### Calculated band gaps of crystals that contain hafnium

This table holds band gaps for 9 crystals that contain hafnium. The calculations used G0W0@PBEsol as implemented in VASP. Before the calculations, the structures were relaxed with PBE. Unlike the other columns, the mean atomic mass follows directly from the formula.

| crystal | structure | band gap (eV) | mean atomic mass (u) |
|---|---|---|---|
| SrHfO3 | cubic perovskite | 5.5 | 63 |
| HfSi2GeN4O2 | P1 | 5.3 | 40 |
| HfO2 | fluorite | 5.2 | 70 |
| HfTiO4 | Pc | 4.7 | 48 |
| HfTeH2O6 | R-3 | 4.3 | 40 |
| Ba2HfTiO6 | P4mm | 4.1 | 60 |
| HfSnO4 | Cmmm | 3.7 | 60 |
| HfMoH2O6 | R-3 | 2.5 | 37 |
| HfGeN2 | R-3m | 0.5 | 70 |

In this set, the mean atomic mass does not follow the band gap in any clear way. Of all crystals here, SrHfO3 has the largest band gap (5.5 eV) and HfGeN2 the smallest band gap (0.5 eV).